I used VASP with PBEsol to calculate the minimum direct gap, mean nearest-neighbour distance and electron affinity of 12 films with (11-20) faces that contain nitrogen. The table collects the results.

```
crystal          crystal structure    film  minimum direct gap (eV)  mean nearest-neighbour distance (Å)  electron affinity (eV)
MgSnN2(11-20)                 P3m1   6.8 Å                     0.45                                2.010                    4.74
GaInN2(11-20)                 P3m1  10.1 Å                     0.74                                1.959                    4.70
Al3P2N(11-20)                 P3m1   5.4 Å                     0.75                                2.094                    4.68
Ga2AsN(11-20)                  R3m   5.4 Å                     0.52                                2.041                    4.60
Al2GaN3(11-20)               P-3m1   7.3 Å                     0.22                                1.969                    4.36
In2AsN(11-20)                  R3m   3.9 Å                     1.51                                2.202                    3.93
Al2InPN2(11-20)               P3m1   3.5 Å                     2.17                                1.923                    3.79
ScInN2(11-20)                 P3m1   5.3 Å                     1.17                                2.049                    3.55
AlB3N4(11-20)                 P3m1   5.4 Å                     2.58                                1.472                    3.08
BN(11-20)                 wurtzite   6.4 Å                     3.96                                1.491                    2.98
AlN(11-20)                P6_3/mmc   9.9 Å                     2.08                                1.890                    2.67
ScAlN2(11-20)                 P3m1  10.0 Å                     2.28                                1.905                    2.08
```

As a rule, the electron affinity falls as the minimum direct gap rises in this table, though not in every case. I note GaInN2(11-20) and Al2GaN3(11-20) as one departure from the rule. The minimum direct gap of GaInN2(11-20) (0.74 eV) is larger than that of Al2GaN3(11-20) (0.22 eV), and still its electron affinity, 4.70 eV, is larger than 4.36 eV. For the crystals that contain gallium, 3 in all, the electron affinity averages 4.55 eV, while the others average 3.50 eV.